**Effective electron mass and band gap of crystals that contain nitrogen**

The effective electron mass and band gap given below for 9 crystals that contain nitrogen come from calculations with LDA in CP2K. Before the calculations, the structures were relaxed with a different method, rVV10. The mean atomic mass is not a result of the calculations but follows directly from the formula.

| crystal | structure | electron mass (mₑ) | mean atomic mass (u) | band gap (eV) |
|---|---|---|---|---|
| B6PN5 | R32 | 0.68 | 14 | 1.705 |
| AlB3N4 | Amm2 | 0.86 | 14 | 2.422 |
| AlBN2 | Amm2 | 0.48 | 16 | 2.670 |
| B6AsN5 | R32 | 0.67 | 17 | 1.441 |
| GaB3P2N2 | Pmm2 | 0.50 | 24 | 0.482 |
| AlGaBN3 | Amm2 | 0.36 | 25 | 2.099 |
| AlGa2B2N5 | Imm2 | 0.45 | 26 | 2.866 |
| ScGaBN3 | Amm2 | 0.43 | 28 | 0.851 |
| GaInBN3 | Amm2 | 0.21 | 40 | 0.483 |

There is a general tendency for the effective electron mass to be smaller where the mean atomic mass is higher. A counterexample is B6AsN5, whose mean atomic mass (17 u) is higher than that of AlBN2 (16 u) but whose effective electron mass (0.67 mₑ) is larger than the value for AlBN2 (0.48 mₑ). The mean effective electron mass is 0.39 mₑ among the 5 crystals that contain gallium and 0.67 mₑ among those that do not. Across the table, the effective electron mass ranges from 0.21 mₑ for GaInBN3 to 0.86 mₑ for AlB3N4. With LDA, calculated band gaps usually come out smaller than the measured values.